Calculations with PBEsol in the unnamed plane-wave code give the distance to the site's neighbours and change in volume per atom shown here. The set holds 11 point defects in crystals that contain mercury.

```
crystal        crystal structure                      defect  mean distance to neighbours (Å)  change in volume (%)
Cd5HgO6                     C2/m  Ga-doped, cell of 36 atoms                            2.070                 −0.83
Ag2HgSiTe2Se2                 C2  Cu-doped, cell of 32 atoms                            2.525                 −2.17
BeCdHgSe3                   P3m1  Au-doped, cell of 24 atoms                            2.542                 −1.80
Cd3Hg3Te4Se2                  Cm  Al-doped, cell of 24 atoms                            2.659                 −0.36
ZnHgSn2Sb4                   I-4  Al-doped, cell of 32 atoms                            2.684                 −1.44
Zn3CdHg4Te8                  R3m  Au-doped, cell of 48 atoms                            2.684                 −0.94
Zn4Hg3Te5Se2                 R3m  Ga-doped, cell of 42 atoms                            2.688                  1.00
MnHg2S3                    I-4m2  Bi-doped, cell of 24 atoms                            2.706                  2.43
CdHgSeS                     Pmm2  Bi-doped, cell of 32 atoms                            2.803                  2.32
Mg2Hg2TeSe3                  R3m   I-doped, cell of 32 atoms                            3.007                  2.53
HgTe                 zinc blende   I-doped, cell of 32 atoms                            3.113                  1.80
```

- As a rule, a larger distance to the site's neighbours goes with a larger change in volume per atom. Some crystals may not follow it.
- Au-doped BeCdHgSe3 goes against this. Its distance to the site's neighbours is larger than that of Ga-doped Cd5HgO6, 2.542 Å against 2.070 Å. Yet its change in volume per atom is smaller: −1.80 % against −0.83 %.
- I-doped HgTe and Bi-doped MnHg2S3 also break the pattern. I-doped HgTe has the larger distance to the site's neighbours, 3.113 Å against 2.706 Å. Yet its change in volume per atom is smaller: 1.80 % against 2.43 %.
- A similar distance to the site's neighbours does not mean a similar change in volume per atom. Al-doped ZnHgSn2Sb4 and Bi-doped MnHg2S3 show this: 2.684 Å and 2.706 Å, but −1.44 % and 2.43 %.